**Crystals of space group Cm: band gaps**

The band gaps of 8 crystals of space group Cm were calculated with PBEsol0, using VASP, and are collected in the table. All structures were first relaxed using PBE. Unlike the other columns, the mean atomic mass comes directly from the formula.

<table>
<tr><th>crystal</th><th>band gap (eV)</th><th>mean atomic mass (u)</th></tr>
<tr><td>Ga4In2As3P3</td><td>1.90</td><td>68.85</td></tr>
<tr><td>TaNbO5</td><td>4.36</td><td>50.55</td></tr>
<tr><td>Al5Sb2As2P</td><td>2.22</td><td>55.92</td></tr>
<tr><td>AlIn3Sb2As2</td><td>0.58</td><td>95.60</td></tr>
<tr><td>Ga5Sb2As2P</td><td>1.28</td><td>77.30</td></tr>
<tr><td>Sc2AlGaIn2N6</td><td>3.50</td><td>41.69</td></tr>
<tr><td>AlGa5In2As6N2</td><td>0.00</td><td>67.67</td></tr>
<tr><td>ScBN2</td><td>2.29</td><td>20.95</td></tr>
</table>

The extremes of band gap are TaNbO5 with 4.36 eV and AlGa5In2As6N2 with 0.00 eV. The band gap tends to fall as the mean atomic mass rises. TaNbO5 and ScBN2 go against this: TaNbO5 has the higher mean atomic mass (50.55 u against 20.95 u), yet its band gap is larger (4.36 eV against 2.29 eV). The tendency also fails for Ga5Sb2As2P and AlGa5In2As6N2. Although Ga5Sb2As2P has the higher mean atomic mass of the two (77.30 u, against 67.67 u for AlGa5In2As6N2), its band gap is larger: 1.28 eV as opposed to 0.00 eV. Splitting the table, the 5 crystals that contain arsenic average 1.20 eV in band gap, while the others average 3.38 eV.